**Crystals of three elements: calculated formation energy, minimum optical phonon frequency and shear modulus**

The table below lists the formation energy, minimum optical phonon frequency and shear modulus of 12 crystals of three elements, all of which were calculated with PET-OMat-S in UPET.

```
crystal	structure	formation energy (eV/atom)	min. optical phonon at Γ (cm⁻¹)	shear modulus (GPa)
Zn2NiHg	P4/mmm	-0.03	18.66	11.60
Al2BiP	P3m1	-0.13	26.78	26.96
NbV2In	Ama2	0.12	77.22	30.16
Al4As3P	I-42m	-0.52	101.69	41.11
Ni6PdPt	Pmm2	0.00	99.80	63.45
Al2NiRh	P3m1	-0.27	97.40	64.02
TaAlPt	half-Heusler	-0.69	179.68	68.24
Y3Al4N7	C2/m	-1.30	84.56	95.53
FeCoN	Pmn2_1	-0.02	120.11	101.88
Co2RhRu	P3m1	0.09	118.52	113.09
Zr7HfN8	P2/m	-1.82	101.07	129.49
HfTiB2	Pmn2_1	-0.76	138.78	156.52
```

On the whole, the shear modulus is higher where the minimum optical phonon frequency is higher, even if not every pair of crystals follows this pattern. Not all crystals follow the trend, as Al4As3P and Y3Al4N7 show. The minimum optical phonon frequency is higher for Al4As3P (101.69 cm⁻¹ versus 84.56 cm⁻¹), but the shear modulus of Al4As3P, 41.11 GPa, is lower than that of Y3Al4N7, 95.53 GPa. The mean shear modulus amounts to 108.97 GPa among the 3 crystals that contain nitrogen and to 63.91 GPa among the remaining ones.